**Table of band gap and electron affinity for films that contain indium**

For 8 films that contain indium, the table gives the band gap and electron affinity as calculated with RPBE using SIESTA. The geometries used here had been relaxed with PBE.

```
crystal	crystal structure	film	band gap (eV)	electron affinity (eV)
Ga2In3As2P3(100)	Imm2	6.2 Å	0.4	4.428
In2SbAs(11-20)	R3m	6.8 Å	0.5	4.093
InN(10-10)	wurtzite	9.3 Å	0.5	4.414
In5As2P2N(11-20)	R3m	6.2 Å	0.7	4.034
GaInN2(110)	I-42d	5.1 Å	0.7	4.158
In5AsP4(100)	Imm2	6.4 Å	0.8	4.194
Ga2InAs3(100)	I-4m2	8.3 Å	1.1	3.601
AlIn4As5(11-20)	R3m	4.3 Å	1.8	3.235
```

Where the band gap is larger, the electron affinity is usually smaller. In5AsP4(100) has a larger band gap than In2SbAs(11-20) (0.8 eV against 0.5 eV). Its electron affinity, at 4.194 eV, is nevertheless larger than the 4.093 eV of In2SbAs(11-20).